# Crystals that contain titanium: densities

This entry covers 17 crystals that contain titanium. Their densities were calculated with PBEsol, using the unnamed plane-wave code. The mean atomic mass is not a calculated result. It follows from the formula.

\begin{tabular}{lrr}
\hline
crystal & mean atomic mass (u) & density (g/cm³) \\
\hline
TiSi5C6 (P3m1) & 21.7 & 3.4 \\
CsRbTi4P2C2 (I4mm) & 49.6 & 3.5 \\
Ti3Ag2P6TeO24 (R3) & 29.4 & 3.7 \\
Ti2Al3Si (Amm2) & 34.1 & 3.7 \\
Ca2TiMoO6 (P4/mmm) & 32.0 & 4.6 \\
Ti3V3Al2C4 (P-3m1) & 33.2 & 4.8 \\
TiNb2RuO8 (C222) & 38.6 & 5.6 \\
Ti4Ni3RuSi4 (Pm) & 48.4 & 6.1 \\
Ti3InN (Pm-3m) & 54.5 & 6.3 \\
TiZnTe4 (P2/m) & 103.9 & 6.4 \\
LaTiGe2 (Cmcm) & 83.0 & 6.6 \\
ZrTiNbN3 (I4mm) & 45.7 & 7.1 \\
Ba2HfTiO6 (Fm-3m) & 59.7 & 7.4 \\
Hf2TiVSi4 (Pm) & 71.0 & 7.7 \\
TiBiO3 (R-3c) & 61.0 & 8.5 \\
TiTaSi (P3m1) & 85.6 & 8.8 \\
TiAu (Pmma) & 122.4 & 12.5 \\
\hline
\end{tabular}

TiAu has the highest density in the table, at 12.5 g/cm³. TiSi5C6 has the lowest, at 3.4 g/cm³. Crystals with a higher density mostly have a higher mean atomic mass as well. The tendency has exceptions. Ti3V3Al2C4 has a higher density than CsRbTi4P2C2, at 4.8 g/cm³ against 3.5 g/cm³. Yet its mean atomic mass is lower, at 33.2 u against 49.6 u. CsRbTi4P2C2 has heavier atoms, yet it is less dense than Ti3V3Al2C4. Its atoms take up more room, 23.229 Å³ per atom against 11.487 Å³. Density is mean atomic mass over volume per atom, so this accounts for the difference. The density hardly separates Ti3InN (6.3 g/cm³) from TiZnTe4 (6.4 g/cm³). The mean atomic mass does, with 54.5 u against 103.9 u. The 3 crystals that contain carbon have a mean density of 3.9 g/cm³. The others have a mean of 6.8 g/cm³.

Not every crystal here is known to be makeable. Some of them exist only as calculations.